# Table of density, formation energy and mean nearest-neighbour distance for crystals that contain selenium

For 17 crystals that contain selenium, density, formation energy and mean nearest-neighbour distance were calculated with rev-vdW-DF2 using VASP 6.6.1. The results are listed below. Unlike the other columns, mean atomic mass follows from the formula alone.

```
crystal       structure  mean atomic mass (u)  density (g/cm³)  formation energy (eV/atom)  mean nearest-neighbour distance (Å)
TiTa2Mo2Se10       P3m1                    93            7.324                      −0.716                               2.5747
Mo2Te3Se         P2_1/m                   109            7.343                      −0.339                               2.6807
GeSn3Se8           P2/m                    88            5.771                      −0.274                               2.6891
SnPb3TeSe3           Pm                   138            7.533                      −0.481                               3.0274
Sn2SeS3            R-3m                    69            4.689                      −0.484                               2.6182
Sn5Te4Se6          P3m1                   105            6.170                      −0.222                               2.8394
CrWSe2S2           P3m1                    76            6.901                      −0.689                               2.4031
Pt4TeSe4S3           Pm                   110            8.502                      −0.188                               2.3883
MoSeS               R3m                    69            6.008                      −0.854                               2.4558
CdCu2PbSe4         P4mm                    95            6.578                      −0.057                               2.5798
TiSeS              P3m1                    53            4.359                      −1.319                               2.4611
SnPb4Te4Se         P4mm                   154            8.277                      −0.212                               3.2110
ZrTi3Se4S4         P3m1                    57            4.397                      −1.329                               2.5143
Ge3SnSe4S4           P1                    65            4.010                      −0.308                               2.3197
NbW3Se8            Pmm2                   106            8.469                      −0.626                               2.5527
Bi4Te3Se3           R3m                   146            7.617                      −0.319                               3.0363
AgBiSeCl2          Cmcm                    93            6.110                      −0.683                               2.7289
```

- The table shows a tendency for mean atomic mass to be higher where density is higher.
- NbW3Se8 and SnPb3TeSe3 do not fit this pattern. Density is higher for NbW3Se8 (8.469 g/cm³ against 7.533 g/cm³), while its mean atomic mass is lower (106 u against 138 u).
- SnPb3TeSe3 has the heavier atoms, yet it is less dense than NbW3Se8. The reason is the volume per atom: 30.441 Å³ for SnPb3TeSe3 against 20.852 Å³ for NbW3Se8.
- Pt4TeSe4S3 has the highest density, 8.502 g/cm³, and Ge3SnSe4S4 the lowest, 4.010 g/cm³.

The calculations do not establish that all listed crystals can be made. Some exist only on paper.